Listed below are 9 crystals that contain iron with their maximum atomic spin moment, degree of spin polarisation near the Fermi level and volume per atom, calculated in VASP 6.6.1 at the PBE level. The column of mean atomic mass is derived from the formula alone.

| crystal | max. spin moment of an atom (μB) | degree of spin polarisation (%) | mean atomic mass (u) | volume per atom (Å³) |
|---|---|---|---|---|
| FePt5 (P-3m1) | 2.979 | 2.38 | 171.9 | 15.14 |
| FeNi3CuPt3 (P-4m2) | 3.011 | 33.82 | 110.1 | 13.07 |
| Fe2Co4SiPb (R-3m) | 2.735 | 25.66 | 72.8 | 12.72 |
| Mn3FeNi4 (Cmmm) | 3.490 | 59.81 | 56.9 | 12.19 |
| FeNi2Ir (Pmm2) | 2.860 | 2.81 | 91.4 | 12.13 |
| Fe5Co4Pd (P4/mmm) | 2.891 | 58.17 | 62.1 | 11.98 |
| La2MnFeO6 (Fm-3m) | 3.423 | 98.79 | 48.5 | 11.77 |
| CaFeCO2 (P4/mmm) | 2.024 | 6.69 | 28.0 | 11.29 |
| Ti2FeRuO6 (R3) | 3.509 | 97.37 | 34.9 | 10.51 |

Of all entries, FePt5 has the largest volume per atom (15.14 Å³) and Ti2FeRuO6 the smallest volume per atom (10.51 Å³). Ordering the crystals by mean atomic mass shows that the volume per atom is generally larger where the mean atomic mass is higher. FeNi2Ir and Fe2Co4SiPb depart from this tendency. The mean atomic mass of FeNi2Ir is higher (91.4 u against 72.8 u), but its volume per atom is smaller (12.13 Å³ against 12.72 Å³). For the 3 crystals that contain oxygen, the mean volume per atom is 11.19 Å³. The remaining entries average 12.87 Å³.

With PBE, calculated volumes are usually a little too large, which makes the densities a little too low.